## The transverse speed of sound, elastic constant C12 and elastic constant C33 of crystals of two elements

For 11 crystals of two elements, the transverse speed of sound, elastic constant C12 and elastic constant C33 were calculated with PET-MAD-S 1.6 using UPET 0.3.1, and the results are collected in the following table.

| crystal | structure | transverse speed of sound (km/s) | C12 (GPa) | C33 (GPa) |
|---|---|---|---|---|
| Si5Sn | R32 | 1.93 | 48 | 140.0 |
| WSe3 | P6/mmm | 2.12 | 42 | 180.6 |
| MoPb2 | P6_222 | 1.94 | 52 | 192.8 |
| GeS2 | P3_121 | 2.04 | 27 | 103.2 |
| SrHg2 | P6/mmm | 1.26 | 39 | 32.8 |
| RhRu3 | P-6m2 | 3.34 | 176 | 531.5 |
| WSe3 | P4/nmm | 1.61 | 71 | 12.8 |
| ReW7 | P-4m2 | 2.57 | 136 | 559.4 |
| SO3 | R-3c | 7.21 | 21 | 596.4 |
| SnPb3 | P-4m2 | 1.27 | 20 | 43.5 |
| GeO2 | P3_121 | 2.49 | 22 | 106.1 |

Of all the entries, SnPb3 shows the lowest elastic constant C12 and RhRu3 the highest, with values of 20 GPa and 176 GPa respectively. For the crystals listed, the elastic constant C33 and the elastic constant C12 appear to vary independently of each other.